To get a feel for how such data can be read, we start from a table of 18 films that contain lithium. Their electron affinity and minimum direct gap were calculated with PBEsol in ABINIT.

| crystal | crystal structure | film | electron affinity (eV) | minimum direct gap (eV) |
|---|---|---|---|---|
| LiAlO2(001) | P4_12_12 | 9.4 Å | 2.56 | 3.796 |
| LiAuF6(10-10) | R-3 | 4.3 Å | 7.54 | 0.354 |
| Li2Se(111) | antifluorite | 10.3 Å | 1.44 | 3.165 |
| LiAgF2(10-10) | R-3m | 5.1 Å | 4.48 | 2.258 |
| LiF(001) | – | 10 Å, Li at the surface | 0.73 | 7.048 |
| LiAgSe(100) | P2_1 | 12.3 Å | 3.67 | 1.358 |
| Na2Li3F5(001) | – | 10 Å, Na at the surface | 0.67 | 5.677 |
| Li4PCl(11-20) | R-3m | 10.5 Å | 2.85 | 1.209 |
| Li2O(111) | antifluorite | 13.2 Å | 0.90 | 3.066 |
| LiBr(10-10) | wurtzite | 10.7 Å | 2.20 | 4.896 |
| LiNbO3(11-20) | R3c | 7.7 Å | 4.31 | 2.906 |
| Li2NbBiO6(11-20) | R-3 | 5.2 Å | 5.61 | 1.178 |
| LiI(001) | rock salt | 11.8 Å | 1.78 | 4.309 |
| LiSi2N3(110) | Cmc2_1 | 13.8 Å | 1.90 | 3.831 |
| Li2Te(111) | antifluorite | 7.4 Å | 1.70 | 3.131 |
| LiGaO2(001) | P4_12_12 | 9.6 Å | 3.69 | 2.699 |
| Li3ICl2(100) | I4/mmm | 3.9 Å | 1.96 | 3.482 |
| Li3N(10-10) | P6/mmm | 9.4 Å | 1.94 | 1.142 |

The electron affinity and the minimum direct gap generally move in opposite directions here: where the electron affinity is larger, the minimum direct gap is usually smaller. The comparison of LiBr(10-10) with Li2O(111) goes against the trend. Although LiBr(10-10) has the larger electron affinity of the two, 2.20 eV rather than 0.90 eV, its minimum direct gap is larger: 4.896 eV against 3.066 eV. Of all the crystals listed, LiAuF6(10-10) has the largest electron affinity (7.54 eV) and Na2Li3F5(001) the smallest (0.67 eV).